The table below lists the minimum direct gaps of 12 crystals that contain tin, as calculated with rSCAN in GPAW. The geometries were not relaxed in the present calculations. They had been relaxed earlier with PBE. The mean atomic mass is included for reference. It is obtained from the formula and does not depend on the calculations.

| crystal | structure | mean atomic mass (u) | minimum direct gap (eV) |
|---|---|---|---|
| HfGe3Sn4 | P3m1 | 108.9 | 0.286 |
| Si6GeSn | P-42m | 45.0 | 0.328 |
| Si3Sn | R3m | 50.7 | 0.524 |
| TiSnS4 | I-4m2 | 49.1 | 0.688 |
| SnC | zinc blende | 65.4 | 0.902 |
| SnC | wurtzite | 65.4 | 1.053 |
| GeSnO4 | Cmmm | 42.6 | 1.216 |
| Cs2SnPbICl5 | Pmmm | 89.6 | 1.421 |
| SnS2 | Fd-3m | 60.9 | 1.544 |
| ZnGeSn2O4 | Cm | 54.9 | 2.070 |
| ZrHfSn2O8 | I-4 | 52.9 | 3.624 |
| Hf3SnO8 | P-43m | 65.2 | 4.506 |

A comparison of mean atomic mass and minimum direct gap across the table reveals no clear trend.